Calculations with Quantum ESPRESSO at the PBEsol level furnish the maximum atomic spin moment and density of states near the Fermi level of the 6 point defects in crystals that contain cobalt collected in the following table. The geometries used here are those obtained from an earlier relaxation with PBE.

```
crystal      crystal structure    defect  max. spin moment of an atom (μB)  DOS within 0.4 eV of the Fermi level (states/eV per atom)
FeCo2Ni                   Cmmm    25% Al                             2.595                                                      1.095
MnFe2Co2Ni7               Pmmm  14.3% Cu                             3.175                                                      0.828
CoSe2                     Pa-3  12.5% Cl                             0.521                                                      0.702
AlFeCo2                 P4/mmm    25% Ge                             2.869                                                      0.497
Al2CoRh                 P4/mmm    25% Zn                             0.356                                                      0.463
Al2CoCu                 P4/mmm    25% Ru                             0.080                                                      0.405
```

On the whole, crystals with a larger maximum atomic spin moment also have a higher density of states near the Fermi level, though the tendency is not without exceptions. Compare MnFe2Co2Ni7 with 14.3% Cu with FeCo2Ni with 25% Al. With 3.175 μB against 2.595 μB, MnFe2Co2Ni7 with 14.3% Cu has a larger maximum atomic spin moment, yet its density of states near the Fermi level of 0.828 states/eV per atom is lower than the 1.095 states/eV per atom of FeCo2Ni with 25% Al. Of the crystals in the table, FeCo2Ni with 25% Al has the highest density of states near the Fermi level, at 1.095 states/eV per atom, and Al2CoCu with 25% Ru the lowest, at 0.405 states/eV per atom. For the other crystals the mean density of states near the Fermi level is 0.875 states/eV per atom, while for the 3 that contain aluminium it is 0.455 states/eV per atom.